**Computed density of states near the Fermi level, Fermi velocity and lattice parameter a for crystals of the NiAs type**

This entry records the density of states near the Fermi level, Fermi velocity and lattice parameter a of 8 crystals of the NiAs type. The values came from rSCAN calculations run in GPAW 26.7.0. The mean atomic mass in the table was not calculated in these runs. It follows from the formula.

| crystal | DOS within 0.2 eV of the Fermi level (states/eV per atom) | mean Fermi velocity (×10⁵ m/s) | a (Å) | mean atomic mass (u) |
|---|---|---|---|---|
| TiS | 0.63 | 2.696 | 3.265 | 40 |
| HfS | 0.29 | 5.162 | 3.334 | 105 |
| NbS | 0.66 | 5.502 | 3.289 | 62 |
| GaP | 0.34 | 6.964 | 3.600 | 50 |
| PdSb | 0.41 | 8.771 | 4.108 | 114 |
| PdBi | 0.43 | 8.978 | 4.269 | 158 |
| PtBi | 0.45 | 9.074 | 4.380 | 202 |
| SiGe | 0.34 | 11.593 | 3.769 | 50 |

The lattice parameter a ranged from 3.265 Å for TiS up to 4.380 Å for PtBi. Crystals with a larger lattice parameter a mostly had a higher Fermi velocity as well. One case ran the other way: PdBi, with the larger lattice parameter a (4.269 Å against 3.769 Å for SiGe), had a Fermi velocity of 8.978 ×10⁵ m/s, lower than the 11.593 ×10⁵ m/s of SiGe. Averaged over the 3 crystals that contain sulfur, the lattice parameter a was 3.296 Å, against 4.025 Å for the rest.